### Table of Young's modulus and elastic constant C13 for crystals of two elements

The following 8 crystals of two elements were calculated with optB88-vdW. The program was VASP. The table shows their Young's modulus and elastic constant C13.

```
crystal  structure  Young's modulus (GPa)  C13 (GPa)
CS2         rutile                   4.90        5.9
Se2C        rutile                   5.33        6.3
GeTe           R3m                  56.69       20.7
SiSn      wurtzite                  89.42       21.5
TiAl        P4/mmm                 167.54       84.5
AlNi          R-3m                 150.96       89.2
InMo3       P4/mmm                 177.42      133.3
NbRe2       I4/mmm                 323.64      215.9
```

Crystals with a higher elastic constant C13 tend to have a higher Young's modulus as well. The rule is not strict. AlNi is an exception. Its elastic constant C13 is higher than that of TiAl (89.2 GPa against 84.5 GPa). Yet its Young's modulus, 150.96 GPa, is lower than that of TiAl, 167.54 GPa. At the top of the range lies NbRe2, with an elastic constant C13 of 215.9 GPa. At the bottom lies CS2, with 5.9 GPa.